### Calculated Young's modulus, density, volume per atom and bulk modulus for crystals that contain copper

The 6 crystals that contain copper in the following table were each treated with PBE in SIESTA, and the table shows the calculated Young's modulus, density, volume per atom and bulk modulus.

| crystal | structure | Young's modulus (GPa) | density (g/cm³) | volume per atom (Å³) | bulk modulus (GPa) |
|---|---|---|---|---|---|
| InCuW2O8 | P2 | 118 | 7.70 | 12.1 | 123.66 |
| Al4NiCu2Pt | Pmmm | 169 | 7.60 | 13.4 | 153.94 |
| CuIr | WC type | 226 | 15.65 | 13.6 | 231.43 |
| TiCu | CsCl type | 131 | 6.35 | 14.6 | 134.64 |
| ZrAlCu2 | Heusler | 130 | 6.69 | 15.2 | 127.93 |
| Cu3SbP | Pmm2 | 67 | 6.52 | 17.5 | 77.99 |

If the crystals are compared in pairs, the one with the higher density usually has the smaller volume per atom. CuIr and InCuW2O8 go against this tendency. The density is higher for CuIr (15.65 g/cm³) than for InCuW2O8 (7.70 g/cm³), whereas the volume per atom of CuIr, 13.6 Å³, is larger than that of InCuW2O8, 12.1 Å³. Although CuIr has the larger volume per atom, it is the denser of the two because its atoms are heavier on average: 127.88 u against 56.17 u for InCuW2O8. Since density is the mean atomic mass divided by the volume per atom, this accounts for the difference. At the top of the range for density is CuIr, with 15.65 g/cm³. At the bottom is TiCu, with 6.35 g/cm³.